The table gives the maximum gap near the Fermi level, distance to the site's neighbours and change in volume per atom calculated for 7 point defects in crystals that contain germanium. The calculations were performed with VASP at the r2SCAN level.

```
crystal     crystal structure                      defect  max. gap near the Fermi level (eV)  mean distance to neighbours (Å)  change in volume (%)
Si13Ge3                   R3m  As-doped, cell of 32 atoms                                0.32                             2.45                -0.205
Si5Ge7                     R3  As-doped, cell of 24 atoms                                0.37                             2.48                 1.068
Mg2Ge            antifluorite  Sn-doped, cell of 48 atoms                                0.38                             2.85                 1.202
ZnGeP2                  I-42d                      25% Au                                0.99                             2.40                 0.907
Si2GeSnO8                  Pm                     12.5% F                                1.48                             2.18                13.427
SiGeO4                   Cmmm  Ta-doped, cell of 24 atoms                                2.76                             1.99                 4.181
NaLiGeTeO6                 R3  Sn-doped, cell of 40 atoms                                3.75                             2.06                 2.659
```

In most cases, the distance to the site's neighbours is smaller where the maximum gap near the Fermi level is larger. Contrary to this tendency, Sn-doped Mg2Ge has a larger maximum gap near the Fermi level than As-doped Si13Ge3 (0.38 eV against 0.32 eV), while its distance to the site's neighbours is larger (2.85 Å against 2.45 Å). For the 3 crystals that contain oxygen, the maximum gap near the Fermi level averages 2.66 eV, against 0.52 eV for all other entries.